Electron affinity, minimum direct gap and ionisation energy calculated for films that contain oxygen

I calculated the electron affinity, minimum direct gap and ionisation energy of 6 films that contain oxygen with PBE+D2, using Quantum ESPRESSO 7.5, and collected the results in the following table. All crystals had first been relaxed with PBEsol, and these structures were then used for the calculations.

| crystal | crystal structure | film | electron affinity (eV) | minimum direct gap (eV) | ionisation energy (eV) |
|---|---|---|---|---|---|
| Zr3Se2O4(100) | – | 8 Å, Se at the surface | 4.97 | 0.95 | 5.7 |
| NaNO2(100) | Imm2 | 8.9 Å | 3.11 | 2.43 | 5.4 |
| NaLiAl2O4(010) | C2/m | 7.1 Å | 2.13 | 3.12 | 5.3 |
| MgO(001) | rock salt | 6.3 Å | 1.72 | 3.51 | 5.2 |
| ZrO2(100) | – | 8 Å, O at the surface | 3.67 | 3.63 | 7.3 |
| LiNbO3(0001) | R-3 | 14.2 Å | 2.68 | 4.03 | 6.7 |

The largest electron affinity in the table was found for Zr3Se2O4(100), at 4.97 eV, while the smallest electron affinity was that of MgO(001), at 1.72 eV. When the crystals were compared, those with a larger electron affinity mostly also had a higher ionisation energy. Zr3Se2O4(100) and ZrO2(100) went against this. With 4.97 eV, Zr3Se2O4(100) had a larger electron affinity than ZrO2(100), which had 3.67 eV. Even so, the ionisation energy of Zr3Se2O4(100), 5.7 eV, was lower than that of ZrO2(100), 7.3 eV.